For 10 point defects in crystals that contain nitrogen the table gives change in volume per atom and distance to the site's neighbours. The numbers were calculated with PET-OMat-S, run in UPET 0.3.1.

```json
[
  {"crystal": "ScInN2", "crystal structure": "P3m1", "defect": "16.7% Ti", "change in volume (%)": -2.273, "mean distance to neighbours (Å)": 1.96},
  {"crystal": "Al3Ga3P2N4", "crystal structure": "Cm", "defect": "16.7% C", "change in volume (%)": -3.285, "mean distance to neighbours (Å)": 1.96},
  {"crystal": "AlGa3In2N6", "crystal structure": "P3m1", "defect": "Ti-doped, cell of 48 atoms", "change in volume (%)": 0.751, "mean distance to neighbours (Å)": 1.99},
  {"crystal": "GaAl3N4", "crystal structure": "P3m1", "defect": "Zn-doped, cell of 32 atoms", "change in volume (%)": 0.624, "mean distance to neighbours (Å)": 2.01},
  {"crystal": "TiNb2N3", "crystal structure": "Cmcm", "defect": "12.5% Hf", "change in volume (%)": 0.568, "mean distance to neighbours (Å)": 2.22},
  {"crystal": "GaInN2", "crystal structure": "Cm", "defect": "11.1% Cd", "change in volume (%)": 1.963, "mean distance to neighbours (Å)": 2.25},
  {"crystal": "ZrHf3N4", "crystal structure": "Pm-3m", "defect": "25% C", "change in volume (%)": 1.956, "mean distance to neighbours (Å)": 2.29},
  {"crystal": "Hf5C2N3", "crystal structure": "C2/m", "defect": "6.67% W", "change in volume (%)": -1.010, "mean distance to neighbours (Å)": 2.29},
  {"crystal": "Ga2In2AsN3", "crystal structure": "R3m", "defect": "Pb-doped, cell of 32 atoms", "change in volume (%)": 1.762, "mean distance to neighbours (Å)": 2.30},
  {"crystal": "NbN", "crystal structure": "I4_1md", "defect": "5.56% Ge", "change in volume (%)": 3.559, "mean distance to neighbours (Å)": 2.43}
]
```

A larger distance to the site's neighbours usually comes with a larger change in volume per atom here, with some exceptions. Compare Hf5C2N3 with 6.67% W and Ti-doped AlGa3In2N6. The distance to the site's neighbours of Hf5C2N3 with 6.67% W is larger (2.29 Å against 1.99 Å), but its change in volume per atom is smaller (-1.010 % against 0.751 %). Hf5C2N3 with 6.67% W and Pb-doped Ga2In2AsN3 have nearly the same distance to the site's neighbours, 2.29 Å and 2.30 Å, but clearly different changes in volume per atom, -1.010 % and 1.762 %.